What follows are the calculated Fermi velocity and net spin moment per atom of 11 crystals of the CsCl type. The method was r2SCAN, and the program was VASP 6.6.1. The geometries used here were relaxed in advance with PBEsol. The mean atomic mass is not a computed result. It follows directly from each formula.

```
crystal  mean Fermi velocity (×10⁵ m/s)  mean atomic mass (u)  net moment per atom (μB)
NiCu                               2.06                 61.12                      0.12
CoPt                               4.60                127.01                      1.21
CoNi                               3.55                 58.81                      1.28
CoSn                               5.80                 88.82                      0.48
CoRu                               4.12                 80.00                      1.71
GdMg                               4.23                 90.78                      3.95
GdIn                               5.25                136.03                      3.68
RuRe                               5.03                143.64                      0.53
CoPd                               4.24                 82.68                      1.20
CoRh                               5.41                 80.92                      1.63
CoCu                               3.52                 61.24                      0.87
```

Crystals with a higher mean atomic mass tend to have a higher Fermi velocity as well. Compare CoPt with CoRh. The mean atomic mass is 127.01 u for CoPt and 80.92 u for CoRh. The Fermi velocity is 4.60 ×10⁵ m/s for CoPt and 5.41 ×10⁵ m/s for CoRh. So CoPt has the higher mean atomic mass but the lower Fermi velocity. The series CoNi 3.55 ×10⁵ m/s, CoPd 4.24 ×10⁵ m/s, CoPt 4.60 ×10⁵ m/s swaps one element for the next one down its group. Each swap raises the Fermi velocity.